## Computed values of density and density of states near the Fermi level: crystals that contain cadmium

For each of 19 crystals that contain cadmium, the table gives density and density of states near the Fermi level. The values come from calculations with SCAN, carried out in VASP 6.6.1.

```
crystal    structure  density (g/cm³)  DOS within 0.2 eV of the Fermi level (states/eV per atom)
CdH2        fluorite              5.9                                                       0.27
ZnCd3N         Pm-3m              7.3                                                       0.40
BaCd       CsCl type              5.6                                                       0.72
Cd4CuAs3       P-6m2              7.0                                                       0.30
Cd3Te2Se       P-3m1              7.1                                                       0.31
Mg2CdAg      Heusler              6.0                                                       0.25
Li2CdSn        P-6m2              4.9                                                       0.45
Sc3CdC         Pm-3m              4.6                                                       1.11
CdAg       CsCl type              9.9                                                       0.25
ZnCdO2        P4/mmm              7.5                                                       0.08
CdO        rock salt              8.1                                                       0.08
CdPt3     Cu3Au type             18.5                                                       0.92
ZnCdAsCl       P-6m2              4.9                                                       0.21
Cd4Te3S        Pm-3m              6.9                                                       0.40
LiCd2Pt      Heusler             10.6                                                       0.30
CdCu5         P6/mmm              8.8                                                       0.32
MgCdAuSn       F-43m              9.2                                                       0.44
Li2CdSi        P-6m2              3.6                                                       0.45
ScCd3C         Pm-3m              6.7                                                       0.42
```

The data give no consistent trend of density with density of states near the Fermi level. Of all entries, CdPt3 has the highest density, 18.5 g/cm³, and Li2CdSi the lowest density, 3.6 g/cm³.